**Results for crystals of space group C2/c: volume per atom, formation energy and density**

We computed the volume per atom, formation energy and density of 10 crystals of space group C2/c at the PET-MAD-S 1.6 level in UPET, and the table gathers the values. Unlike the calculated values, the mean atomic mass comes from the formula rather than from the calculations.

\begin{tabular}{lrrrr}
\hline
crystal & volume per atom (Å³) & formation energy (eV/atom) & mean atomic mass (u) & density (g/cm³) \\
\hline
CuAu2 & 15.86 & 0.0003 & 152.5 & 16.0 \\
PtRu2 & 14.04 & 0.0111 & 132.4 & 15.7 \\
RhRu2 & 13.58 & 0.0089 & 101.7 & 12.4 \\
Hf3NbN4 & 11.48 & -1.7567 & 85.6 & 12.4 \\
HfTaMoC3 & 11.16 & -0.6153 & 81.9 & 12.2 \\
ScGaInN3 & 11.12 & -0.7275 & 45.3 & 6.8 \\
Sc3InN4 & 11.65 & -1.6471 & 38.2 & 5.4 \\
Sc3GaN4 & 10.89 & -1.6900 & 32.6 & 5.0 \\
BaSe2 & 33.67 & -1.6402 & 98.4 & 4.9 \\
Mg2SeS & 19.09 & -1.5784 & 39.9 & 3.5 \\
\hline
\end{tabular}

Looking at the formation energy, the largest value belongs to PtRu2 (0.0111 eV/atom) and the smallest to Hf3NbN4 (−1.7567 eV/atom). Crystals with a higher formation energy mostly show a higher mean atomic mass too, although not every pair need follow this. Mg2SeS and Hf3NbN4 run against this pattern. Mg2SeS has the higher formation energy (−1.5784 eV/atom vs. −1.7567 eV/atom), and still its mean atomic mass, 39.9 u, is lower than the 85.6 u found for Hf3NbN4. HfTaMoC3 and BaSe2 form a further exception. At −0.6153 eV/atom, HfTaMoC3 has a higher formation energy than BaSe2, which reaches −1.6402 eV/atom. Its mean atomic mass, however, is lower than that of BaSe2, with 81.9 u against 98.4 u. Although their formation energy is nearly identical, −1.6471 eV/atom for Sc3InN4 and −1.6402 eV/atom for BaSe2, the two differ clearly in mean atomic mass, with 38.2 u and 98.4 u.